**The band gaps of crystals that contain antimony**

For this report I calculated the band gaps of 10 crystals that contain antimony with HSE06@PBE, using GPAW, and the results are collected in the table. The crystal structures used here had already been relaxed with PBEsol. The mean atomic mass follows from the formula of each crystal and was not obtained from the calculations.

| crystal | structure | mean atomic mass (u) | band gap (eV) |
|---|---|---|---|
| BaLiSb | P-6m2 | 88.7 | 1.221 |
| Al3GaSb3As | R3m | 73.9 | 0.939 |
| Al2BSbAs2 | Imm2 | 56.1 | 1.454 |
| Al4Sb3P | Amm2 | 63.0 | 0.961 |
| Al4SbAsP2 | Cm | 45.8 | 1.356 |
| Ga4SbAs2P | P-42m | 72.7 | 0.828 |
| NaSbS2 | R-3m | 52.2 | 1.568 |
| Al4Sb2AsP | I-42m | 57.2 | 1.264 |
| Na2NbSbO6 | R-3 | 35.7 | 4.591 |
| NbSbO5 | Cmc2_1 | 42.1 | 4.234 |

There is a rough trend in the table. The crystals with a larger band gap usually have a lower mean atomic mass. For BaLiSb and Ga4SbAs2P, the relation is reversed. The band gap of BaLiSb is larger (1.221 eV against 0.828 eV), but its mean atomic mass is higher (88.7 u against 72.7 u). I split the table into the 5 crystals that contain arsenic and the rest. The first group has a mean band gap of 1.168 eV, the second one of 2.515 eV. The band gap ranges from 0.828 eV for Ga4SbAs2P to 4.591 eV for Na2NbSbO6.